**The densities of states near the Fermi level of crystals of three elements compared**

For this exercise we take 7 crystals of three elements and tabulate their densities of states near the Fermi level, values that were calculated with LDA using SIESTA. The crystal structures used here had been relaxed beforehand with another method, PBEsol. The mean atomic mass in the table is not a result of the calculations but follows directly from the formula.

```
crystal,structure,mean atomic mass (u),DOS within 0.2 eV of the Fermi level (states/eV per atom)
GeSn2C,Pmn2_1,80.5,0.1
MgAuAs,P6_3mc,98.7,0.2
Nb6GePb,P-6m2,104.7,1.1
Ni4BC,I422,42.9,0.5
MgNi3C,Pm-3m,42.5,0.9
FeCo2Ni,P-6m2,58.1,1.3
BaSrCa8,P4/m,54.6,1.2
```

No clear connection between the mean atomic mass and the density of states near the Fermi level can be read from these values. Of all the crystals in the table, FeCo2Ni has the highest density of states near the Fermi level, 1.3 states/eV per atom, and GeSn2C the lowest, 0.1 states/eV per atom. The 3 crystals that contain carbon have a mean density of states near the Fermi level of 0.5 states/eV per atom, while the others average 1.0 states/eV per atom.